# Elastic constant C33 and minimum direct gap of crystals that contain selenium

Values of elastic constant C33 and minimum direct gap for 16 crystals that contain selenium follow. They were calculated with rev-vdW-DF2 in CP2K 2026.2.

| crystal | structure | C33 (GPa) | minimum direct gap (eV) |
|---|---|---|---|
| Ca3Te2Se | P-6m2 | 95.0 | 2.52 |
| Ba3Te2Se | P-6m2 | 67.0 | 2.04 |
| SiSeS | P3m1 | 35.2 | 1.41 |
| Zn2SeS | P-4m2 | 88.0 | 1.34 |
| ZnPb3Se3S | R3m | 70.2 | 1.29 |
| HfSeS | P-3m1 | 40.1 | 0.95 |
| Zr2Se3S | P3m1 | 41.0 | 0.85 |
| K3BaSe2Cl | P4/mmm | 56.3 | 0.65 |
| SnSeS | P-3m1 | 30.6 | 0.63 |
| K3BaSe2I | P4/mmm | 50.8 | 0.59 |
| Sr2Bi2Se5 | P-3m1 | 51.0 | 0.58 |
| Cd2SeS | P-4m2 | 61.9 | 0.57 |
| ZnCd3Se3S | R3m | 82.2 | 0.56 |
| Ba2Bi2Se5 | P-3m1 | 50.5 | 0.45 |
| GeSnTeSe | R3m | 38.4 | 0.40 |
| Pb2TeSe | P4/mmm | 111.7 | 0.16 |

The elastic constant C33 ranges from 30.6 GPa for SnSeS to 111.7 GPa for Pb2TeSe. These entries show no clear dependence of the elastic constant C33 on the minimum direct gap. Averaged over the 3 crystals that contain zinc, the elastic constant C33 is 80.1 GPa. Over the others it is 56.1 GPa.